Computed electron affinity, ionisation energy and minimum direct gap of single layers

The table below lists the electron affinity, ionisation energy and minimum direct gap of 10 single layers, calculated with LAK in VASP. Before these calculations, the structures had been relaxed with PBE+D3(BJ).

| crystal | electron affinity (eV) | ionisation energy (eV) | minimum direct gap (eV) |
|---|---|---|---|
| CdCl2 | 3.59 | 8.50 | 4.91 |
| PtS2 | 4.54 | 6.76 | 2.34 |
| HfSe2 | 4.81 | 5.87 | 1.98 |
| Ge2CO2 | 5.63 | 8.02 | 2.40 |
| BiSb3Te6 | 3.98 | 4.97 | 1.00 |
| TiCdCl6 | 5.82 | 8.30 | 2.51 |
| HfS2 | 5.01 | 6.82 | 2.68 |
| GaSe | 3.31 | 6.19 | 2.96 |
| AgNO2 | 5.01 | 6.64 | 2.24 |
| In2SeS | 3.59 | 5.85 | 2.26 |

CdCl2 has the largest minimum direct gap in the table, 4.91 eV, and BiSb3Te6 the smallest, 1.00 eV. Looking down the columns, the crystals with the higher ionisation energy usually also have the larger minimum direct gap. Ge2CO2 and GaSe go against this. The ionisation energy of Ge2CO2 is higher (8.02 eV against 6.19 eV), but its minimum direct gap is smaller than that of GaSe (2.40 eV against 2.96 eV).